The minimum optical phonon frequency, elastic constant C33 and Young's modulus were calculated for 20 crystals that contain scandium. The method is PET-OMat-S. The program is UPET.

| crystal | structure | min. optical phonon at Γ (cm⁻¹) | C33 (GPa) | Young's modulus (GPa) |
|---|---|---|---|---|
| Sc2AlAg5 | R-3m | 58.27 | 152.2 | 53.0 |
| ScGe3B3 | R3m | 80.61 | 220.1 | 57.2 |
| ScAgS2 | P3m1 | 45.53 | 108.2 | 57.8 |
| KScTeS | R3m | 93.68 | 67.0 | 58.2 |
| ScInS2 | P6_3/mmc | 32.82 | 98.1 | 66.1 |
| Sc2Ag2Sn | P4/mbm | 50.05 | 112.5 | 90.4 |
| ScIn3B3 | R3m | 76.30 | 134.9 | 96.7 |
| Sc4C3 | R-3m | 113.55 | 174.4 | 108.8 |
| Y4ScAs5 | I4/m | 97.74 | 172.1 | 118.0 |
| Sc2GaFe3 | P6_3/mmc | 105.42 | 173.2 | 142.3 |
| Sc3Al3Ga2Ir | P-62m | 120.17 | 160.9 | 164.7 |
| Sc2AlBiO6 | R3 | 107.02 | 209.6 | 173.7 |
| ScAl2In3N6 | P31m | 133.18 | 256.3 | 178.6 |
| LaScAl2N4 | R-3m | 42.71 | 417.1 | 205.7 |
| Y3Sc2InN6 | P3m1 | 69.02 | 325.0 | 259.0 |
| YSc2InN4 | I-4m2 | 116.54 | 298.2 | 275.2 |
| Y3Sc3AlN7 | R3m | 71.71 | 370.0 | 279.7 |
| Sc2AlGaN4 | R3m | 102.73 | 445.7 | 308.4 |
| Y2Sc5N7 | R-3m | 82.20 | 379.9 | 327.6 |
| ScWC2 | P6_3/mmc | 92.08 | 392.3 | 383.6 |

The elastic constant C33 is highest for Sc2AlGaN4 (445.7 GPa) and lowest for KScTeS (67.0 GPa). Crystals with a higher Young's modulus mostly have a higher elastic constant C33. Compare ScIn3B3 and ScGe3B3. ScIn3B3 has a higher Young's modulus, 96.7 GPa against 57.2 GPa. Yet its elastic constant C33 is lower, 134.9 GPa against 220.1 GPa.